Computed maximum zone-centre phonon frequency without LO shift, longitudinal speed of sound and elastic constant C33 of crystals that contain tin

The table below lists 13 crystals that contain tin with their maximum zone-centre phonon frequency without LO shift, longitudinal speed of sound and elastic constant C33, all calculated with MACE-MPA-0 in MACE 0.3.16.

```
crystal              max. phonon at Γ, no LO shift (cm⁻¹)  longitudinal speed of sound (km/s)  C33 (GPa)
Ge2SnTeSe2 (P3m1)                                     185                                2.87         25
Ti2SnPbO6 (P4mm)                                      801                                4.48         75
Ge4SnSe5 (R-3m)                                       184                                4.15         81
Si3Sn5 (P3m1)                                         408                                3.97         92
AuPdSnBi (P3m1)                                       158                                3.00        118
Hf2Ge3SnO9 (P3m1)                                     705                                5.07        124
Ge9Sn (R3m)                                           266                                4.70        131
MgSnSeC (R3m)                                         584                                4.15        137
YVNi2Sn2 (R3m)                                        244                                4.46        142
Ni6Cu2AuSn3 (P-3m1)                                   207                                4.28        240
Ge3Sn3N8 (P-6)                                        729                                5.76        248
Ru4Si3Sn (R3)                                         391                                5.72        265
Mg3ZnSn2O8 (R-3m)                                     662                                6.78        270
```

The highest maximum zone-centre phonon frequency without LO shift in the table belongs to Ti2SnPbO6 (801 cm⁻¹), and the lowest to AuPdSnBi (158 cm⁻¹). The maximum zone-centre phonon frequency without LO shift and the longitudinal speed of sound mostly move together here. A crystal with a higher maximum zone-centre phonon frequency without LO shift usually also has a higher longitudinal speed of sound. For Ti2SnPbO6 against Ru4Si3Sn it works the other way: the higher maximum zone-centre phonon frequency without LO shift belongs to Ti2SnPbO6 (801 cm⁻¹ against 391 cm⁻¹), but the longitudinal speed of sound of Ti2SnPbO6 is lower (4.48 km/s against 5.72 km/s). We see this again when comparing Si3Sn5 with YVNi2Sn2. The maximum zone-centre phonon frequency without LO shift is 408 cm⁻¹ for Si3Sn5 and 244 cm⁻¹ for YVNi2Sn2, and the longitudinal speed of sound is 3.97 km/s and 4.46 km/s respectively, so Si3Sn5 combines the higher maximum zone-centre phonon frequency without LO shift with the lower longitudinal speed of sound of the two. The 3 crystals that contain oxygen have a mean maximum zone-centre phonon frequency without LO shift of 723 cm⁻¹, compared with 336 cm⁻¹ for the others.